## Effective hole mass and lattice parameter a of crystals of space group Fmm2

We calculated the effective hole mass and lattice parameter a of 8 crystals of space group Fmm2. The method was PBEsol. The calculations ran in the unnamed plane-wave code. Unlike the other values, the mean atomic mass is fixed by the formula.

```
crystal        hole mass (mₑ)  a (Å)  mean atomic mass (u)
La3Gd3Ga2O10            1.029  9.124                 66.00
La3Lu3Ga2O10            0.965  8.925                 68.95
Zr2HfSnSe2O6            0.719  7.258                 61.13
MgCu2SiSe2S2            0.463  7.791                 50.19
Al3BAs2P2               0.283  7.544                 37.94
Sc2Ag2TeSe3             0.756  8.700                 83.77
Al6Ag2As3PTe4           0.632  8.221                 71.49
AlB3As2P2               0.247  6.887                 33.90
```

The effective hole mass ranges from 0.247 mₑ for AlB3As2P2 to 1.029 mₑ for La3Gd3Ga2O10. As a rule, a larger effective hole mass goes with a larger lattice parameter a in this table. Compare Zr2HfSnSe2O6 with MgCu2SiSe2S2. Zr2HfSnSe2O6 has an effective hole mass of 0.719 mₑ, MgCu2SiSe2S2 one of 0.463 mₑ. Still, Zr2HfSnSe2O6 has a smaller lattice parameter a, with 7.258 Å against 7.791 Å. 3 crystals in the table contain oxygen. Their mean effective hole mass is 0.904 mₑ. The mean for the others is 0.476 mₑ.